## Calculated effective hole mass and minimum direct gap of crystals of space group P6_3/mmc

I computed the effective hole mass and minimum direct gap of 11 crystals of space group P6_3/mmc at the PBE level with FLEUR, and the table below summarizes the values. I took the geometries from a prior relaxation with PBEsol. Unlike the other columns, the mean atomic mass was not calculated but obtained from the formula.

| crystal | hole mass (mₑ) | minimum direct gap (eV) | mean atomic mass (u) |
|---|---|---|---|
| YAlO3 | 1.2 | 4.05 | 32.78 |
| LuAlO3 | 1.2 | 3.91 | 49.99 |
| AlInO3 | 1.5 | 2.70 | 37.96 |
| CsInO2 | 0.9 | 2.21 | 69.93 |
| Li3N | 1.1 | 2.20 | 8.71 |
| Li3P | 0.7 | 2.11 | 12.95 |
| Hf2SN2 | 0.4 | 1.97 | 83.41 |
| Li3Sb | 0.4 | 1.89 | 35.65 |
| Zr2SN2 | 0.5 | 1.64 | 48.50 |
| AlInS3 | 0.8 | 1.25 | 47.60 |
| KBeSb | 0.3 | 1.22 | 56.62 |

YAlO3 has the largest minimum direct gap in the table, at 4.05 eV, while the smallest minimum direct gap, 1.22 eV, belongs to KBeSb. Crystals with a larger effective hole mass tend to have a larger minimum direct gap as well, although the trend is not without exceptions. This does not hold for AlInS3 and Hf2SN2. Although the effective hole mass of AlInS3 is larger (0.8 mₑ compared with 0.4 mₑ), its minimum direct gap of 1.25 eV is smaller than the 1.97 eV of Hf2SN2. Of the crystals in the table, 4 contain oxygen. Their mean minimum direct gap is 3.22 eV, while that of the others is 1.75 eV.